We used SevenNet with SevenNet-0 to calculate the elastic constant C44 and formation energy of 9 crystals of space group R3m. The table shows what came out.

| crystal | C44 (GPa) | formation energy (eV/atom) |
|---|---|---|
| Zn5Te4Se | 14.43 | -0.526 |
| Zn2Cd2SeS3 | 16.00 | -0.684 |
| FeAuSe2 | 10.10 | -0.072 |
| GaCuO2 | 17.06 | -1.088 |
| Hf2Ti2VN5 | 105.24 | -1.588 |
| HfTaC | 35.51 | -0.682 |
| YZnGaO4 | 61.23 | -2.366 |
| GaAuTeSe | 5.44 | -0.299 |
| MgZn2CdO4 | 24.21 | -1.623 |

Most of the time, the crystals whose elastic constant C44 is higher are the ones whose formation energy is lower. This does not hold for HfTaC and GaCuO2, though: the elastic constant C44 of HfTaC is higher (35.51 GPa compared with 17.06 GPa), yet its formation energy is higher than that of GaCuO2 (-0.682 eV/atom compared with -1.088 eV/atom). The highest formation energy we found belongs to FeAuSe2, at -0.072 eV/atom. The lowest belongs to YZnGaO4, at -2.366 eV/atom. On average, the formation energy is -0.395 eV/atom for the 4 crystals that contain selenium and -1.469 eV/atom for the rest.